## Computed minimum direct gap, mean nearest-neighbour distance and density of crystals of space group P3m1 that contain carbon

Below are 7 crystals of space group P3m1 that contain carbon with their minimum direct gap, mean nearest-neighbour distance and density. The values were calculated with PBEsol, using VASP. The mean atomic mass in the table is not a calculated result. It follows from the formula. The calculations do not establish that all of these crystals can be made. A few of them exist only on paper.

```json
[
  {"crystal": "Sn5PbC6", "minimum direct gap (eV)": 0.35, "mean atomic mass (u)": 73, "mean nearest-neighbour distance (Å)": 2.185, "density (g/cm³)": 7.415},
  {"crystal": "SrHfCO", "minimum direct gap (eV)": 1.60, "mean atomic mass (u)": 74, "mean nearest-neighbour distance (Å)": 2.131, "density (g/cm³)": 6.683},
  {"crystal": "Ti2Si3C5", "minimum direct gap (eV)": 1.20, "mean atomic mass (u)": 24, "mean nearest-neighbour distance (Å)": 1.920, "density (g/cm³)": 3.519},
  {"crystal": "Si3SnC4", "minimum direct gap (eV)": 2.52, "mean atomic mass (u)": 31, "mean nearest-neighbour distance (Å)": 1.909, "density (g/cm³)": 4.465},
  {"crystal": "GaSiCN", "minimum direct gap (eV)": 2.85, "mean atomic mass (u)": 31, "mean nearest-neighbour distance (Å)": 1.856, "density (g/cm³)": 4.775},
  {"crystal": "AlSiCN", "minimum direct gap (eV)": 4.10, "mean atomic mass (u)": 20, "mean nearest-neighbour distance (Å)": 1.850, "density (g/cm³)": 3.228},
  {"crystal": "SiC5", "minimum direct gap (eV)": 3.05, "mean atomic mass (u)": 15, "mean nearest-neighbour distance (Å)": 1.585, "density (g/cm³)": 3.395}
]
```

The mean nearest-neighbour distance ranges from 1.585 Å for SiC5 to 2.185 Å for Sn5PbC6. On the whole, the minimum direct gap is smaller where the mean nearest-neighbour distance is larger. An exception is SrHfCO: its mean nearest-neighbour distance is larger than that of Ti2Si3C5 (2.131 Å against 1.920 Å), yet its minimum direct gap is larger (1.60 eV against 1.20 eV).